## Computed formation energy, mean nearest-neighbour distance and effective hole mass of crystals of space group C2

The table lists 12 crystals of space group C2 with their formation energy, mean nearest-neighbour distance and effective hole mass. All values were calculated with r2SCAN in the unnamed plane-wave code.

| crystal | formation energy (eV/atom) | mean nearest-neighbour distance (Å) | hole mass (mₑ) |
|---|---|---|---|
| Y2TaNbO8 | -3.5171 | 1.96 | 1.8 |
| Ti2SiGeO8 | -2.7779 | 1.70 | 2.1 |
| Si3GeO8 | -2.6919 | 1.63 | 2.4 |
| SrCu2Pb3O6 | -1.2835 | 2.15 | 0.4 |
| YAl4GaN6 | -1.1667 | 2.01 | 0.6 |
| Mg3ZnTe2Se2 | -1.1019 | 2.57 | 0.5 |
| Cd3Cu2Sn3O8 | -1.0952 | 1.99 | 1.1 |
| Al4GaInAs2P4 | -0.6080 | 2.41 | 0.3 |
| ZnCu2SiSe2S2 | -0.5849 | 2.25 | 0.5 |
| AlGa2Ag3Se6 | -0.5725 | 2.48 | 0.3 |
| MgCdSi2As2P2 | -0.3594 | 2.36 | 0.3 |
| Zn3SiGe2P6 | -0.2925 | 2.31 | 0.2 |

The highest formation energy in the table belongs to Zn3SiGe2P6, at -0.2925 eV/atom. The lowest belongs to Y2TaNbO8, at -3.5171 eV/atom. The effective hole mass and the formation energy tend to move in opposite directions. Where the effective hole mass is larger, the formation energy is mostly lower.

Cd3Cu2Sn3O8 and SrCu2Pb3O6 form an exception. The effective hole mass of Cd3Cu2Sn3O8 is 1.1 mₑ, against 0.4 mₑ for SrCu2Pb3O6. The formation energy of Cd3Cu2Sn3O8 is -1.0952 eV/atom, which is higher than the -1.2835 eV/atom of SrCu2Pb3O6. A mean formation energy of -2.2731 eV/atom holds for the 5 crystals that contain oxygen. The remaining crystals give a mean of -0.6694 eV/atom.